Calculations with rSCAN in VASP 6.6.1 gave the formation energy, band gap and volume per atom of 9 crystals of four elements, which are collected in the table. The mean atomic mass in the table is not a result of the calculations. It follows directly from the chemical formula.

```
crystal             mean atomic mass (u)  formation energy (eV/atom)  band gap (eV)  volume per atom (Å³)
CrFePdPt (Pmm2)                      102                     -0.2406          0.000                 14.20
ZrTi2NbSi8 (Pmm2)                     42                     -0.5335          0.000                 15.00
NaLi2LaBi2 (P-3m1)                    99                     -0.8500          0.460                 26.18
TaNbCN (P3m1)                         75                     -0.8615          0.000                 11.13
BaZrFe2O6 (P4/mmm)                    44                     -2.2396          0.000                 11.30
HfTiPb2O6 (P4/mmm)                    74                     -2.7102          1.963                 13.00
Ca2ScNbO6 (Pmm2)                      31                     -3.3301          2.874                 13.19
Ba2ScNbO6 (P4/mmm)                    51                     -3.3548          0.779                 14.15
Ba2ScNbO6 (Pmm2)                      51                     -3.4210          1.554                 14.10
```

A higher formation energy mostly goes together with a smaller band gap in this table. NaLi2LaBi2 and BaZrFe2O6 do not follow the tendency. The formation energy is -0.8500 eV/atom for NaLi2LaBi2 and -2.2396 eV/atom for BaZrFe2O6, so higher for NaLi2LaBi2, while the band gap of NaLi2LaBi2 (0.460 eV) is larger than that of BaZrFe2O6 (0.000 eV). Of all entries, CrFePdPt has the highest formation energy (-0.2406 eV/atom) and Ba2ScNbO6 (Pmm2) the lowest (-3.4210 eV/atom).